Crystals that contain vanadium: density of states near the Fermi level, Fermi velocity and formation energy

Below are 12 crystals that contain vanadium. The density of states near the Fermi level, Fermi velocity and formation energy shown for them are r2SCAN results from the unnamed code.

```json
[
  {"crystal": "VAu3 (Cu3Au type)", "DOS within 0.2 eV of the Fermi level (states/eV per atom)": 0.8, "mean Fermi velocity (×10⁵ m/s)": 3.369, "formation energy (eV/atom)": 0.00},
  {"crystal": "TiVSi2 (P4/mmm)", "DOS within 0.2 eV of the Fermi level (states/eV per atom)": 0.7, "mean Fermi velocity (×10⁵ m/s)": 3.046, "formation energy (eV/atom)": -0.19},
  {"crystal": "VSiO2 (R-3m)", "DOS within 0.2 eV of the Fermi level (states/eV per atom)": 0.6, "mean Fermi velocity (×10⁵ m/s)": 3.733, "formation energy (eV/atom)": -1.82},
  {"crystal": "VIr3 (Cu3Au type)", "DOS within 0.2 eV of the Fermi level (states/eV per atom)": 0.5, "mean Fermi velocity (×10⁵ m/s)": 5.181, "formation energy (eV/atom)": -0.53},
  {"crystal": "VWMoC (P3m1)", "DOS within 0.2 eV of the Fermi level (states/eV per atom)": 0.9, "mean Fermi velocity (×10⁵ m/s)": 2.701, "formation energy (eV/atom)": 0.20},
  {"crystal": "ScVMo2 (P2/m)", "DOS within 0.2 eV of the Fermi level (states/eV per atom)": 0.9, "mean Fermi velocity (×10⁵ m/s)": 4.000, "formation energy (eV/atom)": 0.14},
  {"crystal": "Ta2V (I4/mmm)", "DOS within 0.2 eV of the Fermi level (states/eV per atom)": 1.5, "mean Fermi velocity (×10⁵ m/s)": 4.105, "formation energy (eV/atom)": 0.03},
  {"crystal": "VMo2 (I4/mmm)", "DOS within 0.2 eV of the Fermi level (states/eV per atom)": 0.5, "mean Fermi velocity (×10⁵ m/s)": 7.114, "formation energy (eV/atom)": -0.13},
  {"crystal": "VRh3 (Cu3Au type)", "DOS within 0.2 eV of the Fermi level (states/eV per atom)": 0.6, "mean Fermi velocity (×10⁵ m/s)": 5.125, "formation energy (eV/atom)": -0.42},
  {"crystal": "V2Al (I4/mmm)", "DOS within 0.2 eV of the Fermi level (states/eV per atom)": 0.8, "mean Fermi velocity (×10⁵ m/s)": 2.993, "formation energy (eV/atom)": -0.23},
  {"crystal": "VCu (CsCl type)", "DOS within 0.2 eV of the Fermi level (states/eV per atom)": 0.8, "mean Fermi velocity (×10⁵ m/s)": 2.179, "formation energy (eV/atom)": 0.29},
  {"crystal": "NbVSi2 (Pmmm)", "DOS within 0.2 eV of the Fermi level (states/eV per atom)": 0.6, "mean Fermi velocity (×10⁵ m/s)": 5.240, "formation energy (eV/atom)": -0.29}
]
```

- Now compare the formation energy with the density of states near the Fermi level. Crystals whose formation energy is higher mostly have a higher density of states near the Fermi level too. This is a tendency, not a strict rule.
- Compare VCu with Ta2V. The formation energy is 0.29 eV/atom for VCu and 0.03 eV/atom for Ta2V. The density of states near the Fermi level is 0.8 states/eV per atom for VCu and 1.5 states/eV per atom for Ta2V. So here the trend breaks, since the density of states near the Fermi level of VCu is lower.
- In the table, VCu has the highest formation energy. That value is 0.29 eV/atom. At the other end sits VSiO2, with -1.82 eV/atom.